For 14 crystals of space group I-42m, the lattice parameter a and maximum zone-centre phonon frequency without LO shift were calculated with PBE, using the unnamed code. The results are given in the table below.

\begin{tabular}{lrr}
\hline
crystal & a (Å) & max. phonon at Γ, no LO shift (cm⁻¹) \\
\hline
SrSn2PbO6 & 5.750 & 698.0 \\
CdCu2GeSe4 & 5.835 & 245.9 \\
Be3HgO4 & 4.283 & 668.0 \\
SrTi2PbO6 & 5.581 & 775.3 \\
CdAg2GeSe4 & 5.973 & 248.7 \\
YAl2BiO6 & 5.299 & 731.6 \\
SrCaRu2O6 & 5.489 & 643.1 \\
Li2CdGeSe4 & 5.869 & 340.6 \\
NiPb3P4 & 5.926 & 325.8 \\
Hf3NbO8 & 5.094 & 682.3 \\
ZnAg2SnS4 & 5.564 & 315.1 \\
SrNb2PbO6 & 5.743 & 695.2 \\
Na3VO4 & 5.055 & 802.8 \\
CdAu2GeSe4 & 6.016 & 230.2 \\
\hline
\end{tabular}

On the whole, a larger lattice parameter a goes together with a lower maximum zone-centre phonon frequency without LO shift in this table. One exception concerns SrTi2PbO6 and Be3HgO4. The lattice parameter a is larger for SrTi2PbO6 (5.581 Å) than for Be3HgO4 (4.283 Å), while the maximum zone-centre phonon frequency without LO shift of SrTi2PbO6, at 775.3 cm⁻¹, is higher than that of Be3HgO4, at 668.0 cm⁻¹.